Each row of the table is one of 10 point defects in crystals that contain hafnium. The columns hold distance to the site's neighbours and change in volume per atom, and these were computed in MACE with MACE-MPA-0+D3(BJ).

| crystal | crystal structure | defect | mean distance to neighbours (Å) | change in volume (%) |
|---|---|---|---|---|
| ZrHfSi2O8 | I-4m2 | In-doped, cell of 48 atoms | 1.98 | 3.0 |
| Ba2HfO4 | I4/mmm | Ta-doped, cell of 35 atoms | 2.02 | 0.4 |
| ZrHfTi2O8 | Cmm2 | N-doped, cell of 24 atoms | 2.03 | 1.5 |
| HfSnO4 | I4_1md | 12.5% N | 2.09 | 1.4 |
| Hf2N2O | C2/m | 8.33% C | 2.19 | 0.5 |
| Zr4HfO10 | I4/mmm | 25% Y | 2.33 | 3.7 |
| ZrHfTi2S8 | P2/m | V-doped, cell of 24 atoms | 2.41 | -1.4 |
| Hf3Ti3N4O6 | Amm2 | 16.7% Cl | 2.41 | 7.8 |
| Zr2Hf2Se5S3 | P3m1 | 6.67% Cl | 2.67 | -0.3 |
| ZrHfSnS6 | P3m1 | Bi-doped, cell of 36 atoms | 2.70 | 1.8 |

Knowing the distance to the site's neighbours of a crystal here tells us little about its change in volume per atom. The two are not clearly related. Bi-doped ZrHfSnS6 has the largest distance to the site's neighbours in the table, 2.70 Å. At the other end, In-doped ZrHfSi2O8 has the smallest distance to the site's neighbours, 1.98 Å.